### Computed effective electron mass and mean nearest-neighbour distance for crystals that contain antimony

Here are the calculated effective electron mass and mean nearest-neighbour distance of 9 crystals that contain antimony. Method: r2SCAN, run in the unnamed code.

\begin{tabular}{lrrr}
\hline
crystal & structure & electron mass (mₑ) & mean nearest-neighbour distance (Å) \\
\hline
Li2TaSbO6 & R-3 & 0.653 & 1.964 \\
La2TaSbO8 & Cm & 1.448 & 2.027 \\
Ba2LaSbO6 & C2/m & 0.623 & 2.186 \\
Al5GaSb2As4 & Cm & 0.350 & 2.490 \\
LiSbS2 & P2\_1/m & 0.423 & 2.498 \\
ZrTi3Co4Sb4 & P-43m & 1.931 & 2.547 \\
Al5Ga6InSb9As3 & Cm & 0.091 & 2.588 \\
Zr3TiCo4Sb4 & P-43m & 1.732 & 2.591 \\
LuNiSb & half-Heusler & 0.693 & 2.695 \\
\hline
\end{tabular}

In this set, the effective electron mass does not follow the mean nearest-neighbour distance in any clear way. Of all crystals here, ZrTi3Co4Sb4 has the largest effective electron mass (1.931 mₑ) and Al5Ga6InSb9As3 the smallest effective electron mass (0.091 mₑ).